## Crystals of space group R-3m: calculated basal-plane product of resistivity and mean free path, Fermi velocity, density of states near the Fermi level and c-axis Drude plasma energy

The following table gathers calculated values of the basal-plane product of resistivity and mean free path, Fermi velocity, density of states near the Fermi level and c-axis Drude plasma energy for 9 crystals of space group R-3m. All of them come from PBEsol calculations carried out in VASP.

```
crystal  basal-plane product of resistivity and mean free path (×10⁻¹⁶ Ω m²)  mean Fermi velocity (×10⁵ m/s)  DOS within 0.2 eV of the Fermi level (states/eV per atom)  c-axis Drude plasma energy (eV)
Sc2AsSe                                                                13.47                           5.813                                                        0.4                              4.4
ZrTiC2                                                                 28.31                           5.479                                                        0.2                              3.5
Sc2GeSe                                                                29.40                           5.120                                                        0.2                              2.6
CaGe2                                                                  61.88                           4.577                                                        0.2                              2.7
Zr2AlN                                                                 17.94                           4.556                                                        0.4                              4.0
CoPt                                                                    5.22                           4.009                                                        1.0                              5.5
CoNiRu2                                                                 4.22                           3.491                                                        1.3                              5.7
FeCoNi2                                                                 5.18                           3.036                                                        1.1                              5.4
Sc                                                                     13.13                           2.079                                                        1.8                              3.8
```

If we separate out the 3 crystals that contain cobalt, their mean density of states near the Fermi level comes to 1.1 states/eV per atom, while the rest average 0.5 states/eV per atom. The basal-plane product of resistivity and mean free path and the density of states near the Fermi level broadly run against each other: where the basal-plane product of resistivity and mean free path is larger, the density of states near the Fermi level is usually lower. Compare Sc with FeCoNi2. Although Sc has the larger basal-plane product of resistivity and mean free path (13.13 ×10⁻¹⁶ Ω m² versus 5.18 ×10⁻¹⁶ Ω m²), its density of states near the Fermi level of 1.8 states/eV per atom is higher than that of FeCoNi2, which is 1.1 states/eV per atom.